## Crystals of the Cu3Au type: transverse speed of sound, elastic constant C11 and Young's modulus

Here we look at 18 crystals of the Cu3Au type. Their transverse speed of sound, elastic constant C11 and Young's modulus were calculated with PBEsol in Quantum ESPRESSO 7.5 and are given in the table.

```
crystal	transverse speed of sound (km/s)	C11 (GPa)	Young's modulus (GPa)
VRh3	4.0	463.6	445.2
Ru3Mo	3.9	482.3	456.4
Ni3Ge	3.2	318.2	260.0
Li3As	2.6	51.5	46.9
Ti3Hg	2.5	179.3	142.2
YPt3	2.3	284.1	228.8
Pd3Pb	2.1	214.6	150.8
LiGa3	2.0	95.2	62.6
Cd3Ni	1.8	121.6	86.0
La3In	1.7	63.5	55.2
La3Pb	1.7	68.5	63.2
Cd3Pd	1.7	125.7	82.3
TaHg3	1.7	179.3	128.7
Ag3Hg	1.5	130.3	77.5
Cd3Cu	1.4	101.4	52.9
MgCd3	1.3	80.4	32.8
YPb3	1.1	63.7	35.8
Au3Pb	0.6	121.9	18.0
```

The Young's modulus and the elastic constant C11 mostly rise together here. Not every pair fits. La3In has a Young's modulus of 55.2 GPa and Au3Pb one of 18.0 GPa, so the Young's modulus of La3In is higher, but the elastic constant C11 of La3In is lower: 63.5 GPa, compared with 121.9 GPa for Au3Pb. Ru3Mo has the highest elastic constant C11 here, 482.3 GPa, while Li3As has the lowest elastic constant C11, 51.5 GPa.